Results for crystals that contain oxygen: density, band gap and mean nearest-neighbour distance

For 13 crystals that contain oxygen, the density, band gap and mean nearest-neighbour distance were calculated with LDA in SIESTA. The results are given below. The mean atomic mass is computed from the formula and is not an output of the calculations.

| crystal | density (g/cm³) | band gap (eV) | mean nearest-neighbour distance (Å) | mean atomic mass (u) |
|---|---|---|---|---|
| NaBiO2 (P6_3/mmc) | 5.915 | 0.23 | 2.18 | 66.0 |
| Ti2SnPb3O9 (Cmmm) | 8.764 | 2.31 | 2.09 | 65.3 |
| BaSnSO2 (P4/mmm) | 6.061 | 0.00 | 2.36 | 64.0 |
| HfSn2O6 (I4/mmm) | 8.754 | 0.52 | 2.18 | 56.9 |
| Sr2TaInO6 (Fm-3m) | 7.101 | 4.36 | 2.15 | 56.7 |
| ZnAlAuO4 (R3m) | 7.587 | 0.00 | 1.94 | 50.5 |
| BaSnSO6 (F-43m) | 5.808 | 0.00 | 1.86 | 42.7 |
| SrCaO2 (P-6m2) | 4.561 | 2.91 | 2.42 | 39.9 |
| ZrGeO4 (P-4m2) | 6.094 | 0.87 | 1.96 | 38.0 |
| MgZn3O4 (Cm) | 5.162 | 1.55 | 1.95 | 35.6 |
| NaNbO3 (P4mm) | 4.496 | 1.56 | 2.04 | 32.8 |
| AlCuO2 (P6_3/mmc) | 5.301 | 2.19 | 1.85 | 30.6 |
| KNO3 (Pnma) | 2.496 | 2.56 | 1.55 | 20.2 |

In general, a higher mean atomic mass goes with a larger mean nearest-neighbour distance in this table. The tendency does not hold for Ti2SnPb3O9 and SrCaO2. Although Ti2SnPb3O9 has a higher mean atomic mass (65.3 u against 39.9 u), its mean nearest-neighbour distance is smaller (2.09 Å against 2.42 Å).

BaSnSO6 and NaNbO3 also run against the tendency. The mean atomic mass of BaSnSO6 is higher, at 42.7 u compared with 32.8 u, but its mean nearest-neighbour distance, 1.86 Å, is smaller than that of NaNbO3 (2.04 Å). Across the table, SrCaO2 is at the top end of the mean nearest-neighbour distance range with 2.42 Å, and KNO3 is at the bottom end with 1.55 Å. Volumes calculated with LDA are usually slightly smaller than measured ones, which makes the densities slightly too high. Whether each of these crystals can actually be made is not shown by such calculations, and some exist only on paper.